Here is what I got for 13 crystals that contain nitrogen. The table lists their shear modulus and volume per atom, all calculated with MACE-MPA-0 in MACE 0.3.16.

```json
[
  {"crystal": "Nb2VCN2", "structure": "Immm", "shear modulus (GPa)": 115, "volume per atom (Å³)": 10.36},
  {"crystal": "TiNbN2", "structure": "Fd-3m", "shear modulus (GPa)": 128, "volume per atom (Å³)": 10.19},
  {"crystal": "TaW3C2N2", "structure": "Pmm2", "shear modulus (GPa)": 133, "volume per atom (Å³)": 10.37},
  {"crystal": "Al2Ga2PN3", "structure": "Amm2", "shear modulus (GPa)": 63, "volume per atom (Å³)": 13.21},
  {"crystal": "In6As3P2N", "structure": "P31m", "shear modulus (GPa)": 23, "volume per atom (Å³)": 25.75},
  {"crystal": "Y6AlGaN8", "structure": "P3m1", "shear modulus (GPa)": 36, "volume per atom (Å³)": 15.99},
  {"crystal": "AlIn3P3N", "structure": "P3m1", "shear modulus (GPa)": 34, "volume per atom (Å³)": 22.03},
  {"crystal": "ZrHfCrN3", "structure": "I4mm", "shear modulus (GPa)": 101, "volume per atom (Å³)": 11.12},
  {"crystal": "AlIn2B3N6", "structure": "Cm", "shear modulus (GPa)": 45, "volume per atom (Å³)": 11.17},
  {"crystal": "TaV4CN4", "structure": "P3m1", "shear modulus (GPa)": 107, "volume per atom (Å³)": 9.38},
  {"crystal": "TiMo3CN3", "structure": "P3m1", "shear modulus (GPa)": 149, "volume per atom (Å³)": 10.13},
  {"crystal": "ScAlGa4N6", "structure": "Cm", "shear modulus (GPa)": 85, "volume per atom (Å³)": 11.93},
  {"crystal": "ZrMo3N4", "structure": "P2/m", "shear modulus (GPa)": 153, "volume per atom (Å³)": 10.67}
]
```

I see a tendency for a higher shear modulus to come with a smaller volume per atom, with a few entries that don't follow it. It doesn't hold for every pair. For ZrMo3N4 I get a shear modulus of 153 GPa and a volume per atom of 10.67 Å³, for TaV4CN4 a shear modulus of 107 GPa and a volume per atom of 9.38 Å³, so ZrMo3N4 has the higher shear modulus but its volume per atom is larger. The shear modulus ranges from 23 GPa for In6As3P2N up to 153 GPa for ZrMo3N4.